Listed below are the minimum direct gap and effective hole mass of 8 crystals that contain oxygen. The values were calculated with VASP at the LAK level. The crystal structures had been relaxed beforehand with rev-vdW-DF2.

\begin{tabular}{lrrr}
\hline
crystal & structure & minimum direct gap (eV) & hole mass (mₑ) \\
\hline
GeSnO2 & P4/nmm & 1.243 & 3.525 \\
WMoO6 & Pmc2\_1 & 2.759 & 1.725 \\
SnPbO2 & P4/nmm & 1.997 & 1.687 \\
MgGeO2 & P4mm & 2.471 & 1.614 \\
GePbO2 & P4mm & 2.514 & 1.566 \\
MgSn3O4 & P4mm & 2.129 & 0.863 \\
CdSn3O4 & P4mm & 1.409 & 0.823 \\
ZnSn3O4 & P4mm & 1.978 & 0.784 \\
\hline
\end{tabular}

With 3.525 mₑ, the effective hole mass of GeSnO2 is the largest in the set. The smallest effective hole mass, 0.784 mₑ, is calculated for ZnSn3O4. A clear connection between minimum direct gap and effective hole mass cannot be established from these data.